**Films with (110) faces: calculated electron affinity, ionisation energy and band gap**

We calculated the electron affinity, ionisation energy and band gap for 8 films with (110) faces and collected the results in the table below. The method was vdW-DF-C09, and the program was SIESTA 5.4.2. All structures had been relaxed with PBEsol before we ran the calculations described here.

```
crystal,crystal structure,film,electron affinity (eV),ionisation energy (eV),band gap (eV)
Rb3I2Br(110),P4/mmm,12.1 Å,1.206,4.766,3.559
ZrHfO4(110),I4_1/a,3.6 Å,2.494,6.138,3.644
RbInS2(110),I-42d,7.8 Å,2.494,4.631,2.136
Sc3In2N5(110),I4/mmm,4.5 Å,3.415,4.026,0.611
ScAuSn(110),half-Heusler,4.5 Å,3.585,3.993,0.408
Ga2AsP(110),–,"8 Å, As at the surface",4.026,5.004,0.978
GaP(110),–,"8 Å, P at the surface",4.185,5.332,1.147
Ga2PN(110),–,"8 Å, N at the surface",4.889,5.039,0.149
```

The largest electron affinity in the table belonged to Ga2PN(110), with 4.889 eV, and the smallest to Rb3I2Br(110), with 1.206 eV. As a rule, a larger band gap went along with a smaller electron affinity in this table. The rule was a tendency, and it had exceptions. The trend breaks for GaP(110) and Sc3In2N5(110). Although the band gap of GaP(110) is larger (1.147 eV, compared with 0.611 eV for Sc3In2N5(110)), the electron affinity of GaP(110) is larger (4.185 eV, compared with 3.415 eV).